Table of band gaps, calculated with LDA in SIESTA, covering 6 crystals of space group Cmmm. These calculations use geometries relaxed earlier with PBE+D3(BJ). Mean atomic mass comes straight from the formula, not from the calculations.

```
crystal       mean atomic mass (u)  band gap (eV)
AuBiBr4                     120.93           0.49
Ni2Pt3Si3Ge2                 93.21           0.00
Ni2Ir3Si3Ge2                 92.36           0.00
AuBiCl4                      91.29           0.86
AuBiF4                       80.32           0.46
Co3Ni2Si3Ge2                 52.37           0.00
```

Sorting by band gap does not put the mean atomic mass in any recognisable order. In the series AuBiF4 0.46 eV, AuBiCl4 0.86 eV, AuBiBr4 0.49 eV, where a single element is exchanged down its group, the band gap does not move consistently either way. Whether every crystal here can be made is not something these calculations show. Some are purely on paper.